The following table contains the calculated maximum atomic spin moment and degree of spin polarisation near the Fermi level for 14 crystals that contain germanium. All values were obtained with HSE06 in the unnamed code. All crystal structures had been relaxed with PBEsol before these calculations.

\begin{tabular}{lrrr}
\hline
crystal & structure & max. spin moment of an atom (μB) & degree of spin polarisation (\%) \\
\hline
Mn3Ge & P6\_3/mmc & 3.39 & 6.0 \\
MnPtGe & P6\_3/mmc & 4.25 & 2.6 \\
MnCoGe & P6\_3/mmc & 3.77 & 3.1 \\
Mn2SiGe & P2\_1 & 2.79 & 13.9 \\
LaMnGe & P4/nmm & 3.98 & 50.2 \\
Mn3Ge2Pb & P6/mmm & 3.33 & 12.7 \\
FeGe2 & I4/mcm & 2.43 & 32.1 \\
Mn3ZnGe2 & P6/mmm & 3.13 & 9.7 \\
MnAlGe & P4/nmm & 3.37 & 32.9 \\
MnRuGe & P6\_3/mmc & 3.93 & 26.7 \\
NbNiGe2 & P4/nmm & 0.57 & 18.1 \\
CaCoNiGe2 & I-4m2 & 1.65 & 1.8 \\
MnGe2 & I4/mcm & 2.91 & 3.5 \\
MnCoRhGe & F-43m & 3.86 & 41.8 \\
\hline
\end{tabular}

The degree of spin polarisation near the Fermi level and the maximum atomic spin moment did not show any consistent trend with respect to each other in this set. A mean maximum atomic spin moment of 3.52 μB was found for the 11 crystals that contain manganese, against 1.55 μB for the others.